The table lists the minimum optical phonon frequency, refractive index, band gap and density of 8 crystals that contain magnesium. The values were calculated with LDA in VASP.

```
crystal           min. optical phonon at Γ (cm⁻¹)  long-wavelength refractive index  band gap (eV)  density (g/cm³)
MgO2 (Pa-3)                                 219.6                              1.74           3.98             3.43
MgO (Pm-3n)                                 186.6                              1.61           2.85             2.37
Mg4CdO5 (Immm)                              106.6                              1.92           2.45             4.88
MgZnSn2O6 (R3)                              135.5                              2.05           2.07             6.35
MgZn2Se3 (Imm2)                              66.5                              2.53           1.63             4.73
MgZnO2 (R3m)                                 75.8                              1.95           1.51             4.40
Mg3ZnS4 (P4/mmm)                             32.1                              2.57           0.91             3.35
MgZrInIr (F-43m)                            134.6                              4.48           0.77            10.17
```

The band gap ranges from 0.77 eV for MgZrInIr to 3.98 eV for MgO2. The table shows a tendency. The larger the band gap, the lower the refractive index, in most cases. Compare MgO2 and MgO. The band gap is 3.98 eV for MgO2 and 2.85 eV for MgO. The refractive index is 1.74 for MgO2 and 1.61 for MgO. So MgO2 has the larger band gap but the higher refractive index. The mean band gap is 2.57 eV for the 5 crystals that contain oxygen. It is 1.10 eV for the rest.

Calculations with LDA usually underestimate band gaps compared with measurement.